### Calculated change in volume per atom, distance to the site's neighbours and substitution energy for arsenic-doped crystals

For 9 arsenic-doped crystals, the change in volume per atom, distance to the site's neighbours and substitution energy were calculated with PBEsol. The calculations were done in the unnamed plane-wave code. The table shows the results.

\begin{tabular}{lrrrrr}
\hline
crystal & crystal structure & defect & change in volume (\%) & mean distance to neighbours (Å) & substitution energy (eV) \\
\hline
Pd & fcc & As-doped, cell of 27 atoms & 0.09 & 2.727 & -1.27 \\
Nb3Si & Pm-3n & As-doped, cell of 32 atoms & 0.21 & 2.847 & -0.02 \\
CdCu2GeTe4 & I-42m & As-doped, cell of 32 atoms & -1.68 & 2.427 & 0.52 \\
Si9Ge5 & R3m & As-doped, cell of 42 atoms & -0.01 & 2.447 & 0.55 \\
InCuSe2 & I-42d & As-doped, cell of 32 atoms & -0.24 & 2.457 & 0.98 \\
TaAl3 & I4/mmm & As-doped, cell of 36 atoms & 0.16 & 2.831 & 1.09 \\
Co3RuSi4 & R3 & As-doped, cell of 32 atoms & 0.74 & 2.616 & 1.23 \\
BaAl2Se2S2 & Cccm & As-doped, cell of 28 atoms & 0.54 & 2.449 & 2.93 \\
CdO & rock salt & As-doped, cell of 32 atoms & 4.32 & 2.556 & 4.30 \\
\hline
\end{tabular}

When the change in volume per atom is larger, the substitution energy is usually higher too. The trend does not hold for As-doped Nb3Si and As-doped InCuSe2. As-doped Nb3Si has a change in volume per atom of 0.21 %, while As-doped InCuSe2 has -0.24 %. However, As-doped Nb3Si has a substitution energy of -0.02 eV, which is lower than the 0.98 eV of As-doped InCuSe2. Among these crystals, the substitution energy is highest for As-doped CdO, with 4.30 eV. It is lowest for As-doped Pd, with -1.27 eV. Every defect in this list is neutral. Atoms are exchanged with the pure elements to form it, and the energies are given on that basis.